### Extinction coefficient at 193 nm, mean nearest-neighbour distance and reflectance at 589 nm of crystals of three elements

The following table contains calculated values: the extinction coefficient at 193 nm, mean nearest-neighbour distance and reflectance at 589 nm of 9 crystals of three elements, obtained with HSE06 in VASP.

```
crystal,extinction coefficient at 193 nm,mean nearest-neighbour distance (Å),reflectance at 589 nm (%)
MgPbP2 (I-42d),2.46,2.559,36.2
InAgSe2 (I-42d),1.51,2.621,21.6
ScCuS2 (I-42d),1.28,2.378,20.2
NaNbO3 (P4mm),1.31,2.020,12.3
Mg2PN3 (Cmc2_1),0.14,1.774,10.2
SrSnO3 (I4/mcm),0.24,2.160,9.5
Li3TaO4 (I-43m),0.05,1.966,9.5
MgSiO3 (Cmcm),0.00,1.840,6.8
Zn2SiO4 (I-42d),0.17,1.732,6.4
```

The highest extinction coefficient at 193 nm is found for MgPbP2 and the lowest for MgSiO3. On the whole, the crystals with the higher reflectance at 589 nm are also those with the higher extinction coefficient at 193 nm. Compare Li3TaO4 with Zn2SiO4. The reflectance at 589 nm is higher for Li3TaO4 (9.5 %, against 6.4 %), while the extinction coefficient at 193 nm of Li3TaO4 is lower (0.05, against 0.17).